Listed here are 6 films that contain potassium with their band gap, ionisation energy and electron affinity. The values were calculated with PBEsol, using CP2K. Structural relaxation had been carried out earlier with r2SCAN.

```
crystal       crystal structure    film  band gap (eV)  ionisation energy (eV)  electron affinity (eV)
KClO3(010)               P2_1/m   8.4 Å           5.07                     6.6                   1.518
RbK2Cl3(010)               Immm   6.4 Å           4.87                     6.1                   1.247
CsKF2(110)               P4/mmm   8.6 Å           4.55                     5.2                   0.679
KSeCN(010)                 Pbcm  10.0 Å           3.56                     5.5                   1.912
KLuS2(11-20)               R-3m   4.0 Å           2.88                     5.3                   2.410
KLaTiO4(100)             P4/nmm   5.7 Å           2.35                     4.2                   1.880
```

No crystal in the table exceeds the band gap of KClO3(010), which is 5.07 eV, and none falls below that of KLaTiO4(100), which is 2.35 eV. Crystals with a larger band gap tend to have a higher ionisation energy as well, although the relation is not strict. The tendency does not hold for CsKF2(110) and KSeCN(010). With a band gap of 4.55 eV, CsKF2(110) exceeds KSeCN(010) (3.56 eV), while its ionisation energy of 5.2 eV is lower than the 5.5 eV of KSeCN(010).